We calculated the density of states near the Fermi level and work function of 11 films with (010) faces with LDA, running the calculations in VASP. The table gathers the results. The geometry of each crystal comes from an earlier relaxation with r2SCAN, a separate method.

| crystal | crystal structure | film | DOS within 0.2 eV of the Fermi level (states/eV per atom) | work function (eV) |
|---|---|---|---|---|
| NiSi(010) | Pmmn | 11.4 Å | 0.36 | 5.2 |
| TiTaAl2C4(010) | C2/m | 7.7 Å | 0.34 | 5.0 |
| Cu2GeSe3(010) | Imm2 | 17.5 Å | 0.14 | 5.0 |
| Cu4Pd(010) | I4/m | 7.3 Å | 0.33 | 5.0 |
| Ta5NbC3N3(010) | Amm2 | 13.6 Å | 0.35 | 4.8 |
| MoSiGe(010) | Fdd2 | 6.6 Å | 0.68 | 4.5 |
| ScZrGa2Ge2(010) | Amm2 | 9.7 Å | 0.47 | 4.3 |
| Zr3Ru2MoSi3(010) | Amm2 | 17.7 Å | 0.55 | 4.2 |
| HfNb2MoC4(010) | C2/m | 7.9 Å | 0.53 | 4.1 |
| TiSiGe(010) | Fdd2 | 8.6 Å | 0.76 | 4.0 |
| TiSi(010) | Cmmm | 10.3 Å | 0.78 | 3.9 |

A crystal with a higher density of states near the Fermi level will, more often than not, have a smaller work function. NiSi(010) and TiTaAl2C4(010) run against this tendency. NiSi(010) has the higher density of states near the Fermi level of the two (0.36 states/eV per atom and 0.34 states/eV per atom), while its work function is larger (5.2 eV and 5.0 eV). Start by finding the ends of the range. NiSi(010) has the largest work function in the table, 5.2 eV, and TiSi(010) has the smallest work function, 3.9 eV.